Table: lattice parameter c and minimum direct gap of crystals of space group Pmm2 that contain iodine

Calculations with r2SCAN in VASP gave the lattice parameter c and minimum direct gap listed here. The table holds 6 crystals of space group Pmm2 that contain iodine.

\begin{tabular}{lrr}
\hline
crystal & c (Å) & minimum direct gap (eV) \\
\hline
BaPbPI & 8.5026 & 1.055 \\
BaCaAsI & 7.6647 & 1.290 \\
BaCaPI & 7.7615 & 1.335 \\
SrCaAsI & 7.3440 & 1.434 \\
CaMgAsI & 6.8135 & 1.776 \\
MgZnPI & 6.2580 & 2.526 \\
\hline
\end{tabular}

- The largest minimum direct gap in the table belongs to MgZnPI. The smallest belongs to BaPbPI.
- As a rule, a larger lattice parameter c comes with a smaller minimum direct gap. The rule is not strict.
- BaCaPI and BaCaAsI are one exception. The lattice parameter c of BaCaPI is larger (7.7615 Å against 7.6647 Å). But its minimum direct gap is larger (1.335 eV against 1.290 eV).
- Group the crystals. 3 of them contain barium, with a mean minimum direct gap of 1.227 eV. The others give a mean of 1.912 eV.